# Calculated mean nearest-neighbour distance and density of states near the Fermi level of crystals that contain molybdenum

Calculations with PW91, performed in GPAW 26.7.0, provide the mean nearest-neighbour distance and density of states near the Fermi level of the 9 crystals that contain molybdenum gathered in the following table. The column for mean atomic mass is derived from the chemical formula rather than from the calculations.

```
crystal          structure  mean nearest-neighbour distance (Å)  DOS within 0.2 eV of the Fermi level (states/eV per atom)  mean atomic mass (u)
PtMo3           Cu3Au type                                 2.80                                                       0.87                   121
NiMo3           Cu3Au type                                 2.74                                                       0.86                    87
MoC              rock salt                                 2.18                                                       0.65                    54
MoN                WC type                                 2.18                                                       0.56                    55
WMo                   Cmmm                                 2.75                                                       0.55                   140
NbWMo                 P3m1                                 2.77                                                       0.50                   124
TaMoC2              P4/mmm                                 2.21                                                       0.48                    75
TiMo2Si6              C222                                 2.54                                                       0.38                    45
CaMoO3    cubic perovskite                                 2.14                                                       0.37                    37
```

At one end of the range stands PtMo3, with a mean nearest-neighbour distance of 2.80 Å, and at the other CaMoO3, with 2.14 Å. Crystals with a higher mean atomic mass tend to have a larger mean nearest-neighbour distance as well.

Among the departures from this tendency is MoN. Its mean atomic mass of 55 u exceeds the 45 u of TiMo2Si6, whereas its mean nearest-neighbour distance (2.18 Å) is smaller than the 2.54 Å found for TiMo2Si6. WMo and PtMo3 form one more exception. The mean atomic mass is higher for WMo (140 u) than for PtMo3 (121 u), whereas the mean nearest-neighbour distance of WMo is smaller, with 2.75 Å against 2.80 Å for PtMo3.